For 15 nitrogen vacancies, the density of states near the Fermi level and maximum shift of a host atom were calculated with PBEsol, using the unnamed code, and the results are collected in the following table.

| crystal | crystal structure | defect | DOS within 0.4 eV of the Fermi level (states/eV per atom) | max. shift of a host atom (Å) |
|---|---|---|---|---|
| Co3CuN | Pm-3m | N vacancy, cell of 34 atoms | 1.16 | 0.1 |
| V6WN7 | R-3 | N vacancy (next to 6 V), cell of 27 atoms | 0.57 | 0.2 |
| Ti3AlN4 | P3m1 | N vacancy (site 3 of 4), cell of 31 atoms | 0.55 | 0.1 |
| VWN2 | Imm2 | N vacancy, cell of 31 atoms | 0.44 | 0.0 |
| WMoN2 | Pmc2_1 | N vacancy (next to 2 Mo and 4 W), cell of 31 atoms | 0.42 | 0.1 |
| Ta3CN2 | R32 | N vacancy, cell of 23 atoms | 0.41 | 0.0 |
| TiNbCN | C2/m | N vacancy (next to 2 Nb and 4 Ti), cell of 31 atoms | 0.36 | 0.1 |
| HfTa2Nb3N6 | Amm2 | N vacancy (next to 3 Nb and 3 Ta), cell of 23 atoms | 0.32 | 0.1 |
| Zr4CN3 | P4/mmm | N vacancy (site 2 of 2), +2.4% biaxial strain in the (001) plane, cell of 31 atoms | 0.31 | 0.1 |
| Ta3Nb5N8 | Pm | N vacancy (site 3 of 4), cell of 31 atoms | 0.28 | 0.0 |
| Ti4C3N | Pm-3m | N vacancy, cell of 31 atoms | 0.27 | 0.1 |
| AlInSbN | P3m1 | N vacancy, cell of 35 atoms | 0.24 | 0.9 |
| TaN | WC type | N vacancy, −2.4% biaxial strain in the (0001) plane, cell of 35 atoms | 0.16 | 0.0 |
| ScN | rock salt | N vacancy, cell of 31 atoms | 0.15 | 0.1 |
| In6PN5 | P3m1 | N vacancy (site 4 of 5), cell of 35 atoms | 0.13 | 0.1 |

Of the crystals listed, the N vacancy in Co3CuN has the highest density of states near the Fermi level (1.16 states/eV per atom), while the N vacancy in In6PN5 has the lowest density of states near the Fermi level (0.13 states/eV per atom). For the crystals listed here, the density of states near the Fermi level cannot be predicted from the maximum shift of a host atom in any clear way.